Calculated minimum direct gaps for crystals of space group I-4m2

For 10 crystals of space group I-4m2, the table gives the minimum direct gaps as calculated with HSE06 in VASP 6.6.1. Before these calculations, the structures had been relaxed with another method, PBEsol. One column is not a calculated result: the mean atomic mass, which is fixed by the formula. These results say nothing about whether every crystal listed can actually be made. Some are known only on paper.

| crystal | mean atomic mass (u) | minimum direct gap (eV) |
|---|---|---|
| Be2Hg3Se4S | 96.8 | 0.65 |
| Ga2InSbP2 | 73.0 | 0.94 |
| Al2BSb2As | 63.9 | 0.76 |
| AlGa4As4P | 63.7 | 1.86 |
| Be2Cd3TeS4 | 61.1 | 1.79 |
| Zn5TeS4 | 58.3 | 2.31 |
| RbMg2AsSe | 57.6 | 1.42 |
| LiCr4BiO8 | 39.4 | 3.43 |
| LiCr4SbO8 | 33.2 | 2.82 |
| LiCr4AsO8 | 29.8 | 3.03 |

Looking at the minimum direct gap column, the largest value belongs to LiCr4BiO8 (3.43 eV) and the smallest to Be2Hg3Se4S (0.65 eV). On the whole, the mean atomic mass is lower where the minimum direct gap is larger. Against this tendency, AlGa4As4P has a larger minimum direct gap than RbMg2AsSe (1.86 eV against 1.42 eV) and still a higher mean atomic mass (63.7 u against 57.6 u).